## Crystals that contain phosphorus: density, formation energy and volume per atom

I ran PBEsol calculations in Quantum ESPRESSO on 8 crystals that contain phosphorus, and the table below collects their density, formation energy and volume per atom. The mean atomic mass is not a calculated result. It follows directly from the formula.

| crystal | density (g/cm³) | mean atomic mass (u) | formation energy (eV/atom) | volume per atom (Å³) |
|---|---|---|---|---|
| GaB3P2N2 (Amm2) | 3.9 | 24.01 | −0.11 | 10.336 |
| Al2AsP (P3m1) | 3.1 | 39.96 | −0.50 | 21.622 |
| Al7Sb2As2P3 (R3m) | 3.4 | 48.23 | −0.35 | 23.431 |
| Zr3P4 (I-43d) | 5.6 | 56.80 | −1.21 | 16.921 |
| AlGa2SbP2 (P3m1) | 4.2 | 58.36 | −0.28 | 22.878 |
| Cr6As5P (R32) | 6.6 | 59.80 | −0.20 | 14.964 |
| BaSrCdP2 (Cmc2_1) | 4.8 | 79.86 | −0.95 | 27.597 |
| Ru4GeP (P4mm) | 10.1 | 84.65 | −0.12 | 13.871 |

GaB3P2N2 has the highest formation energy here (−0.11 eV/atom), while Zr3P4 has the lowest (−1.21 eV/atom). The formation energy and the volume per atom tend to move in opposite directions in this table. Al7Sb2As2P3 and Zr3P4 do not fit the tendency. With −0.35 eV/atom against −1.21 eV/atom, Al7Sb2As2P3 has the higher formation energy, while its volume per atom of 23.431 Å³ is larger than the 16.921 Å³ of Zr3P4.